Films with (11-20) faces that contain boron: work function and density of states near the Fermi level

This table holds work function and density of states near the Fermi level of 12 films with (11-20) faces that contain boron. None of it is measured. I calculated everything with PBEsol in VASP 6.6.1.

| crystal | crystal structure | film | work function (eV) | DOS within 0.2 eV of the Fermi level (states/eV per atom) |
|---|---|---|---|---|
| Ta10B2C3S5(11-20) | – | 8 Å, B at the surface | 4.34 | 0.550 |
| Zr5Be3Ga2B5(11-20) | – | 8 Å, Ga at the surface | 4.50 | 0.498 |
| TiB2(11-20) | P6/mmm | 9.1 Å | 4.64 | 0.458 |
| Y5Hf2B14(11-20) | – | 12 Å, Hf at the surface | 4.17 | 0.454 |
| Zr3Hf2B10(11-20) | – | 8 Å, Hf at the surface | 4.34 | 0.450 |
| VReB4(11-20) | P-6m2 | 7.1 Å | 4.58 | 0.432 |
| Nb2WB6(11-20) | – | 9 Å, W at the surface | 5.37 | 0.401 |
| Sc2Hf3B10(11-20) | – | 8 Å, Sc at the surface | 3.73 | 0.385 |
| InBAs2(11-20) | P3m1 | 5.6 Å | 4.89 | 0.349 |
| Ta2NbB6(11-20) | – | 9 Å, Nb at the surface | 4.70 | 0.302 |
| Mg2Hf3B10(11-20) | – | 8 Å, Mg at the surface | 4.51 | 0.239 |
| MgBC(11-20) | P-6m2 | 4.3 Å | 3.54 | 0.169 |

The density of states near the Fermi level is highest for Ta10B2C3S5(11-20), with 0.550 states/eV per atom, and lowest for MgBC(11-20), with 0.169 states/eV per atom. The work function and the density of states near the Fermi level show no clear connection here.